Crystals of space group R-3m: transverse speed of sound and Grüneisen parameter

For 10 crystals of space group R-3m, the table gives the transverse speed of sound and Grüneisen parameter that UPET yields at the PET-OMAD-S level.

```
crystal    transverse speed of sound (km/s)  Grüneisen parameter at 300 K
ScZr2B6                               6.096                           1.3
ScGaIn2N4                             3.620                           2.3
Ir                                    3.025                           3.0
RbBiS2                                2.092                           2.0
MgZnO2                                4.056                           2.1
NaBiS2                                2.224                           1.7
CsBiS2                                1.995                           1.8
LiCoO2                                4.166                           1.5
KBiS2                                 2.236                           1.7
Bi                                    1.193                           0.9
```

Sorting by the Grüneisen parameter leaves the transverse speed of sound without any clear pattern. Of all entries, Ir has the largest Grüneisen parameter, at 3.0, and Bi has the smallest, at 0.9.